## Crystals that contain oxygen, mean nearest-neighbour distance, density and band gap from calculation

Table contents: mean nearest-neighbour distance, density and band gap of 13 crystals that contain oxygen, from PBEsol calculations performed with GPAW 26.7.0.

```
crystal       structure  mean nearest-neighbour distance (Å)  density (g/cm³)  band gap (eV)
KLaO2          P6_3/mmc                                 2.44             4.01           1.24
CaCdO2           P4/mmm                                 2.36             5.81           0.36
Ba2LaCu2BiO7       Pmm2                                 2.20             7.36           0.00
TaPb2BiO6          Pmna                                 2.15             9.96           0.00
SrCaScReO6        F-43m                                 2.11             6.06           0.00
La2VZnO6         P4/mmm                                 2.06             6.94           0.00
La3TiAl2O9       P4/mmm                                 2.05             6.53           0.00
Mg2SnO4           I-42d                                 1.97             4.15           2.11
Sc2O3              R-3m                                 1.89             2.14           2.13
WMoO5              Amm2                                 1.89             6.56           0.00
ScAlCu2O4         P-3m1                                 1.89             4.82           1.85
NbAlO4           Pmn2_1                                 1.86             3.88           2.55
ZrSi3O8            Fmm2                                 1.65             2.02           4.98
```

In most cases the band gap is smaller where the density is higher. For Mg2SnO4 and KLaO2 the trend does not hold: Mg2SnO4 has the higher density (4.15 g/cm³, 4.01 g/cm³ for KLaO2), and its band gap of 2.11 eV is larger than the 1.24 eV of KLaO2.